### Minimum optical phonon frequency and density across crystals that contain manganese

For 13 crystals that contain manganese the table gives minimum optical phonon frequency and density, each value calculated at the SevenNet-l3i5 level with SevenNet 0.13.0.

```
crystal        structure  min. optical phonon at Γ (cm⁻¹)  density (g/cm³)
MnAl4NiRu2          Cmmm                             92.0            6.564
MnAg3         Cu3Au type                             89.4            9.094
MnCoSb      half-Heusler                            162.1            7.921
Ba2MnSnO6         P4/mmm                           -164.2            6.556
MnCoCu3Pd3         P-4m2                             77.3            9.621
MnCd4S5             P3m1                             15.8            4.344
MnCoB8              P2/m                            141.6            4.559
MnFeBi2O6             R3                           -194.1            8.003
Li2MnO2            P-3m1                            192.7            3.485
CsYMn2O6           P-6m2                           -289.5            5.175
MnFe3               Cmmm                             30.2            8.186
MnPtGe          P6_3/mmc                            -63.9           11.688
Mn2GaB            Pmn2_1                             74.8            7.208
```

If you try to line up the densities against the minimum optical phonon frequencies, no clear pattern comes out for these crystals. Of the crystals here, 4 contain oxygen. Their mean minimum optical phonon frequency is -113.8 cm⁻¹, against 68.8 cm⁻¹ for the others. For MnAl4NiRu2 and Ba2MnSnO6 the density barely differs (6.564 g/cm³, 6.556 g/cm³), whereas the minimum optical phonon frequency clearly does (92.0 cm⁻¹, -164.2 cm⁻¹). Li2MnO2 comes out with the highest minimum optical phonon frequency in the table, 192.7 cm⁻¹, while CsYMn2O6 has the lowest, -289.5 cm⁻¹.

Keep in mind that the table lists imaginary frequencies as negative ones. Whenever one appears, the structure is unstable in the form we gave it.